# The mean nearest-neighbour distance and density of crystals that contain vanadium

Using PBEsol in VASP, we calculated the mean nearest-neighbour distance and density of 9 crystals that contain vanadium, and the results are collected in the table below. Mean atomic masses come straight from the formulae rather than from the calculations.

```
crystal   structure  mean nearest-neighbour distance (Å)  mean atomic mass (u)  density (g/cm³)
V3Re         P4/mmm                                2.581                 84.76             10.6
VSbSe4         Imma                                2.517                 81.43              5.6
NbV4Mo        F-43m                                2.617                 65.44              7.6
VGaPb2O6     P4/mmm                                2.046                 63.11              9.0
NbVNi6         Pmm2                                2.453                 62.00              9.1
V6As5P        P-62m                                2.420                 59.27              6.9
NbVN2          Pmmn                                2.098                 42.97              7.6
Nb2V2N5          Cm                                2.010                 39.75              6.6
V3WO8          P2/m                                1.907                 38.72              6.4
```

On the whole, crystals with a higher mean atomic mass also have a larger mean nearest-neighbour distance, though the rule is not strict. The comparison of VGaPb2O6 with V6As5P goes against the trend. With 63.11 u to 59.27 u, VGaPb2O6 has the higher mean atomic mass, but with 2.046 Å to 2.420 Å, its mean nearest-neighbour distance is the smaller of the two. NbV4Mo has the largest mean nearest-neighbour distance in the table, 2.617 Å, and V3WO8 the smallest mean nearest-neighbour distance, 1.907 Å.